**Calculated transverse speed of sound and longitudinal speed of sound for a set of crystals of space group P-6**

Below are MACE-MPA-0 values of transverse speed of sound and longitudinal speed of sound for 13 crystals of space group P-6, obtained with MACE.

```
crystal      transverse speed of sound (km/s)  longitudinal speed of sound (km/s)
LaYBr3Cl3                               1.844                               3.264
Y6FeCu3                                 1.864                               3.791
Pd4SiGe                                 2.259                               4.842
Pd3Ru3Si2Ge                             2.517                               5.248
HfTa2N3                                 2.598                               5.274
Zr6AlGaCo                               2.639                               5.092
Zr6FeTeS                                2.668                               5.175
Ge3Sn3N8                                2.925                               5.764
Hf3Co3Si2Ge                             2.969                               5.444
TaNb4VN6                                3.120                               6.648
Nb5VN6                                  3.356                               7.139
TaNb5N6                                 3.374                               7.255
Nb3Co3Si2Ge                             3.462                               6.510
```

Where the transverse speed of sound is higher, the longitudinal speed of sound is usually higher too. The trend does not hold for Zr6AlGaCo and Pd3Ru3Si2Ge: with a higher transverse speed of sound (2.639 km/s against 2.517 km/s), Zr6AlGaCo has a lower longitudinal speed of sound (5.092 km/s against 5.248 km/s). Likewise, the higher transverse speed of sound of Zr6FeTeS relative to HfTa2N3 (2.668 km/s vs. 2.598 km/s) coincides with a lower longitudinal speed of sound (5.175 km/s vs. 5.274 km/s). Averaged over the 4 crystals that contain niobium, the transverse speed of sound is 3.328 km/s. The remaining crystals average 2.476 km/s. The transverse speed of sound is highest for Nb3Co3Si2Ge, at 3.462 km/s, and lowest for LaYBr3Cl3, at 1.844 km/s.